### Crystals of space group Cm: computed mean nearest-neighbour distance and Young's modulus

The table lists 13 crystals of space group Cm. For each, it gives the mean nearest-neighbour distance and Young's modulus. The values were calculated with MACE-MPA-0 in MACE 0.3.16.

| crystal | mean nearest-neighbour distance (Å) | Young's modulus (GPa) |
|---|---|---|
| CdCu2SnSeS3 | 2.3885 | 55 |
| Zn2CdHgS4 | 2.4118 | 56 |
| Zr2HfSi2GeN8 | 1.8512 | 183 |
| SiGe | 2.3934 | 113 |
| Ga3In2Sb2As3 | 2.5787 | 62 |
| ZrHfSnPb3O9 | 2.1363 | 144 |
| Y2ScInN4 | 2.3219 | 246 |
| NbReSi2Ge2 | 2.6396 | 280 |
| Ga3In3As5P | 2.5232 | 65 |
| Si4Ge2SnC | 2.2159 | 90 |
| In6TeC3S2 | 2.3089 | 42 |
| Ga3InBi4 | 2.7871 | 38 |
| VMoGe3As | 2.6579 | 212 |

Ga3InBi4 had the largest mean nearest-neighbour distance in the table, 2.7871 Å. Zr2HfSi2GeN8 had the smallest, 1.8512 Å. Young's modulus and mean nearest-neighbour distance showed no clear relation in this table.